Crystals of four elements and their effective electron mass and minimum direct gap

Below are 8 crystals of four elements. Their effective electron mass and minimum direct gap were calculated with PBE+D3. The program was Quantum ESPRESSO. The atomic positions and cells had already been relaxed with PBE. The column with the mean atomic mass needs no calculation. The formula determines it.

| crystal | structure | mean atomic mass (u) | electron mass (mₑ) | minimum direct gap (eV) |
|---|---|---|---|---|
| LiSiNO | Pca2_1 | 16.3 | 0.50 | 5.441 |
| KNa7B4O10 | P1 | 18.3 | 0.52 | 3.698 |
| CsSbH2O4 | P2_1 | 40.1 | 0.63 | 2.897 |
| Na7AgB4O10 | P1 | 21.5 | 0.56 | 2.722 |
| Si2Ge3PbN8 | Pm | 42.4 | 0.33 | 1.204 |
| InGaZnO4 | R3m | 44.8 | 0.18 | 1.135 |
| ZnBeCd2Se4 | Pm | 76.9 | 0.11 | 0.930 |
| Zn4HgTeSe4 | Imm2 | 90.6 | 0.05 | 0.352 |

No crystal in the table has a minimum direct gap above that of LiSiNO, which is 5.441 eV. No crystal has one below that of Zn4HgTeSe4, which is 0.352 eV. Compare the mean atomic mass with the minimum direct gap. Where the mean atomic mass is higher, the minimum direct gap tends to be smaller. An exception is CsSbH2O4. Its mean atomic mass of 40.1 u is higher than the 21.5 u of Na7AgB4O10. Its minimum direct gap of 2.897 eV is larger than the 2.722 eV of Na7AgB4O10. 3 crystals in the table contain zinc. Their mean minimum direct gap is 0.806 eV. The mean for the others is 3.192 eV.